Computed values for crystals of space group Fd-3m that contain boron: lattice parameter a, net spin moment per atom and formation energy

Listed here are 15 crystals of space group Fd-3m that contain boron with their lattice parameter a, net spin moment per atom and formation energy, all calculated with PBE using VASP.

```
crystal	a (Å)	net moment per atom (μB)	formation energy (eV/atom)
Fe4Co2Mo6B	10.908	0.079	-0.04
V6Ni6B	10.689	0.000	-0.14
Ta4Ni2B	11.777	0.000	-0.31
Cr4Pd2B	11.256	0.328	0.20
Zr4Co2B	12.398	0.000	-0.25
Mn6W6B	11.032	0.185	-0.07
V3Fe3B	10.898	0.517	-0.14
V4Ni2B	11.020	0.114	-0.18
Mn2W4B	11.470	0.391	-0.01
Nb3CrCo2B	11.519	0.003	-0.18
Nb4Ni2B	11.831	0.000	-0.23
Ta3Ga2NiB	11.719	0.000	-0.47
Sc3Mn3B	12.270	0.458	-0.03
ZrV3Ru2B	11.699	0.000	-0.09
Fe2W4B	11.442	0.464	-0.02
```

Crystals with a larger net spin moment per atom tend to have a higher formation energy as well. V3Fe3B is an exception: its net spin moment per atom is larger than that of Cr4Pd2B (0.517 μB against 0.328 μB), yet its formation energy is lower (-0.14 eV/atom against 0.20 eV/atom). The formation energy drops with every step down the group, as the series V4Ni2B -0.18 eV/atom, Nb4Ni2B -0.23 eV/atom, Ta4Ni2B -0.31 eV/atom shows.

Whether every crystal listed here can actually be made is not established by these calculations. Some are known only on paper.